### Crystals that contain zirconium and their calculated Young's modulus and elastic constant C44

This table gives the Young's modulus and elastic constant C44 of 12 crystals that contain zirconium, as obtained from SevenNet-0 calculations carried out in SevenNet 0.13.0.

```
crystal,Young's modulus (GPa),C44 (GPa)
ZrMn2 (cubic Laves),48.63,13.5
ZrTaCl6 (Fm-3m),49.61,10.0
Zr3HfS8 (P-4m2),54.14,7.1
Zr2HfNbO8 (P-4m2),91.23,2.0
LiZr2BiO6 (R3),111.92,38.9
ZrNbO4 (P-4m2),123.53,21.5
Zr2SeN (P4/mmm),135.95,28.8
ZrNbPb2O6 (P4/mmm),156.24,41.3
Mg2ZrGeO6 (R3),179.46,63.2
BaSrZr2O6 (Fm-3m),220.61,76.0
ZrHfTiN3 (I4mm),292.35,78.1
ZrTi2NbN4 (P4/mmm),304.06,70.3
```

The elastic constant C44 ranges from 2.0 GPa for Zr2HfNbO8 to 78.1 GPa for ZrHfTiN3. In most cases, a higher elastic constant C44 goes together with a higher Young's modulus.

A comparison of ZrMn2 with Zr2HfNbO8 runs against this tendency: ZrMn2 has a higher elastic constant C44 (13.5 GPa against 2.0 GPa), and yet its Young's modulus, 48.63 GPa, is lower than the 91.23 GPa of Zr2HfNbO8. If the table is split into the 3 crystals that contain nitrogen and the others, the mean elastic constant C44 is 59.1 GPa for the first group and 30.4 GPa for the second.